## Effective electron mass, minimum direct gap and effective hole mass of crystals of space group R-3m, calculated values

I calculated the effective electron mass, minimum direct gap and effective hole mass of 8 crystals of space group R-3m with LDA in SIESTA. The results are in the table. The structures used here were relaxed beforehand with PBEsol. For completeness: the mean atomic mass is derived from the formula alone.

| crystal | electron mass (mₑ) | minimum direct gap (eV) | mean atomic mass (u) | hole mass (mₑ) |
|---|---|---|---|---|
| TiSi3O8 | 3.7 | 4.3 | 21.68 | 1.45 |
| Al4GaN5 | 0.4 | 3.9 | 24.77 | 0.99 |
| ScInN2 | 0.7 | 2.6 | 46.95 | 0.41 |
| Sc2AlInN4 | 0.5 | 2.0 | 35.97 | 0.63 |
| GeC | 0.3 | 1.8 | 42.32 | 0.31 |
| B | 1.8 | 1.8 | 10.81 | 0.29 |
| Y4GaN5 | 0.2 | 1.0 | 49.54 | 0.50 |
| NaTlO2 | 0.2 | 0.7 | 64.84 | 1.11 |

On the whole, the effective electron mass is larger where the minimum direct gap is larger. Al4GaN5 and B go against this. The minimum direct gap of Al4GaN5 is larger (3.9 eV against 1.8 eV), but its effective electron mass is smaller (0.4 mₑ against 1.8 mₑ).